### The heat capacity at 300 K, lattice parameter a, band gap and longitudinal speed of sound of crystals of space group R-3m that contain selenium

This table lists the heat capacity at 300 K, lattice parameter a, band gap and longitudinal speed of sound of 16 crystals of space group R-3m that contain selenium. All values were calculated with PBEsol in VASP 6.6.1.

```
crystal,isobaric heat capacity at 300 K (J/(K·mol of atoms)),a (Å),band gap (eV),longitudinal speed of sound (km/s)
RbLaSe2,24.9,4.411,2.16,3.567
Bi4Se3,24.9,4.263,0.00,2.860
TlBiSe2,25.3,4.240,0.00,2.975
KYSe2,24.6,4.147,1.78,4.156
CdSnSe2,25.5,4.126,0.00,3.793
YTlSe2,24.9,4.106,0.94,3.438
NaYSe2,24.5,4.086,1.71,4.141
LiBiSe2,25.0,4.080,0.90,3.365
LuTlSe2,25.0,4.028,0.81,3.172
LiYSe2,24.4,4.012,1.34,4.191
InAgSe2,25.5,3.937,0.00,3.712
MgCdSe2,24.8,3.929,0.55,4.518
LiInSe2,24.7,3.896,0.78,3.937
NaScSe2,24.3,3.886,1.15,4.548
NaGaSe2,24.7,3.770,0.49,4.148
LiCoSe2,23.6,3.548,0.37,4.359
```

A rough rule holds in this set. A higher heat capacity at 300 K tends to come with a lower longitudinal speed of sound. Treat it as a tendency only. Here is a case that breaks the rule. CdSnSe2 has a heat capacity at 300 K of 25.5 J/(K·mol of atoms), Bi4Se3 one of 24.9 J/(K·mol of atoms). So the heat capacity at 300 K is higher for CdSnSe2. Its longitudinal speed of sound is 3.793 km/s, though, and that is higher than 2.860 km/s for Bi4Se3. The values LiYSe2 24.4 J/(K·mol of atoms), NaYSe2 24.5 J/(K·mol of atoms), KYSe2 24.6 J/(K·mol of atoms) form a clean series. Only one element changes, from group member to group member. The heat capacity at 300 K goes up at every step. Now group the crystals. Take the 4 that contain lithium. Their heat capacity at 300 K averages 24.4 J/(K·mol of atoms). For the rest, the average is 24.9 J/(K·mol of atoms). Band gaps calculated with PBEsol are usually smaller than measured ones.